### Table of outward shift of the neighbours and defect formation energy for rhodium vacancies in crystals that contain rhodium

For 8 rhodium vacancies in crystals that contain rhodium, the outward shift of the neighbours and defect formation energy listed here were obtained from calculations with SevenNet-l3i5, carried out in SevenNet.

```
crystal	crystal structure	defect	mean outward shift of neighbours (Å)	defect formation energy (eV)
ZnRh2O4	spinel	Rh vacancy, cell of 55 atoms	0.17	0.9
RhO2	P4_2/mnm	Rh vacancy, cell of 23 atoms	0.14	3.1
CaRh2	cubic Laves	Rh vacancy, cell of 23 atoms	0.06	0.8
RhPb2	I4/mcm	Rh vacancy, cell of 23 atoms	0.01	0.4
Rh	fcc	Rh vacancy, cell of 26 atoms	-0.02	1.2
YRh2	cubic Laves	Rh vacancy, cell of 23 atoms	-0.03	0.8
NdRh2Si2	I4/mmm	Rh vacancy, cell of 24 atoms	-0.08	2.4
LaRhSi3	I4mm	Rh vacancy, cell of 24 atoms	-0.12	2.9
```

The values of the outward shift of the neighbours and those of the defect formation energy vary independently of one another, as far as this table shows. The values of defect formation energy lie between 0.4 eV, found for the Rh vacancy in RhPb2, and 3.1 eV, found for the Rh vacancy in RhO2.